Calculated longitudinal speed of sound, Young's modulus, formation energy and Poisson's ratio for crystals that contain cadmium

Entries: 7 crystals that contain cadmium. For each, longitudinal speed of sound, Young's modulus, formation energy and Poisson's ratio as calculated with SevenNet-0+D3(BJ) (SevenNet).

| crystal | longitudinal speed of sound (km/s) | Young's modulus (GPa) | formation energy (eV/atom) | Poisson's ratio |
|---|---|---|---|---|
| Mg4ZnCdO6 (P-3m1) | 7.0 | 192.16 | -2.306 | 0.2892 |
| Cd2SiGeO6 (R3) | 6.1 | 138.40 | -1.813 | 0.3598 |
| Mg2ZnCd2HgO6 (Cm) | 4.7 | 68.17 | -1.520 | 0.3920 |
| MgZnCd2Se4 (P3m1) | 3.7 | 35.03 | -0.747 | 0.3831 |
| MnCdSe2 (R3m) | 3.6 | 29.16 | -0.480 | 0.4052 |
| ZnCdTe2 (Cm) | 3.2 | 30.76 | -0.376 | 0.3828 |
| CdSe3C (R-3c) | 3.4 | 25.23 | 0.185 | 0.4096 |

CdSe3C has the highest formation energy in the table, 0.185 eV/atom. Mg4ZnCdO6 has the lowest, -2.306 eV/atom. Where the longitudinal speed of sound is higher, the formation energy is mostly lower.

Exception: CdSe3C has the higher longitudinal speed of sound (3.4 km/s vs 3.2 km/s for ZnCdTe2), but its formation energy is higher (0.185 eV/atom vs -0.376 eV/atom). Crystals that contain oxygen: 3, mean formation energy -1.880 eV/atom. All others: mean -0.354 eV/atom.